### Crystals of space group I4/mcm: calculated linear thermal expansion coefficient at 300 K, elastic constant C12 and Grüneisen parameter

Using PET-OMAD-S within UPET, we calculated the linear thermal expansion coefficient at 300 K, elastic constant C12 and Grüneisen parameter of 14 crystals of space group I4/mcm. The results are collected in the table.

```
crystal  linear thermal expansion at 300 K (×10⁻⁶/K)  C12 (GPa)  Grüneisen parameter at 300 K
Zr2Fe                                              7        119                          1.16
Ta2Be                                              8         94                          1.63
Mn2B                                               8        193                          1.88
Ta2Si                                              8        156                          1.90
Ta2Co                                              8        177                          1.87
BaZrO3                                             9         90                          1.73
Ti2Fe                                             10        142                          1.47
Hf2Si                                             10         82                          1.76
Ni2B                                              10        216                          1.99
Hf2Ge                                             11         73                          1.87
Al2Cu                                             18         76                          2.09
KInTe2                                            21         11                          0.91
CsInSe2                                           27          8                          1.23
InTlTe2                                           29         16                          1.59
```

Of all entries, Ni2B shows the highest elastic constant C12, 216 GPa, whereas the elastic constant C12 of CsInSe2, 8 GPa, is the lowest. The data indicate an inverse tendency: where the linear thermal expansion coefficient at 300 K is larger, the elastic constant C12 is mostly lower.

This tendency is not without exceptions. Although Ni2B has the larger linear thermal expansion coefficient at 300 K (10 ×10⁻⁶/K against 7 ×10⁻⁶/K for Zr2Fe), its elastic constant C12 of 216 GPa is higher than that of Zr2Fe, 119 GPa. Averaged over the 3 crystals that contain indium, the elastic constant C12 is 12 GPa. The other crystals average 129 GPa.